13 crystals of four elements were calculated with PET-OMAD-S in UPET. The table gives their mean nearest-neighbour distance, elastic constant C33 and elastic constant C12.

| crystal | structure | mean nearest-neighbour distance (Å) | C33 (GPa) | C12 (GPa) |
|---|---|---|---|---|
| YAlGaN3 | P3m1 | 2.16 | 424.5 | 153 |
| Ti2Mo2CN3 | R3m | 2.10 | 414.3 | 183 |
| BeCd3TeSe3 | P3m1 | 2.50 | 103.7 | 40 |
| YSc3In3N7 | R3m | 2.29 | 337.8 | 110 |
| TiRuCN | R3m | 2.03 | 358.3 | 205 |
| Ga3InSb3N | R3m | 2.29 | 93.6 | 50 |
| Al3GaAs3P | R3m | 2.42 | 136.4 | 44 |
| PdPt3SiGe3 | I4mm | 2.50 | 321.6 | 80 |
| CsAu3IN | P3m1 | 2.41 | 10.7 | 32 |
| AlInHgSe4 | I-4 | 2.47 | 47.1 | 19 |
| TaNbCN | P31m | 2.23 | 664.1 | 166 |
| Al2Ga5Bi3As4 | R3m | 2.53 | 99.4 | 32 |
| Si4GeCN8 | R3m | 1.68 | 449.4 | 94 |

A larger mean nearest-neighbour distance tends to go with a lower elastic constant C12 in this set. Counterexample: PdPt3SiGe3, mean nearest-neighbour distance 2.50 Å, elastic constant C12 80 GPa, against CsAu3IN, mean nearest-neighbour distance 2.41 Å, elastic constant C12 32 GPa. The mean nearest-neighbour distance is larger for PdPt3SiGe3, the elastic constant C12 higher. Of all entries, Al2Ga5Bi3As4 reaches the largest mean nearest-neighbour distance (2.53 Å), while Si4GeCN8 has the smallest (1.68 Å).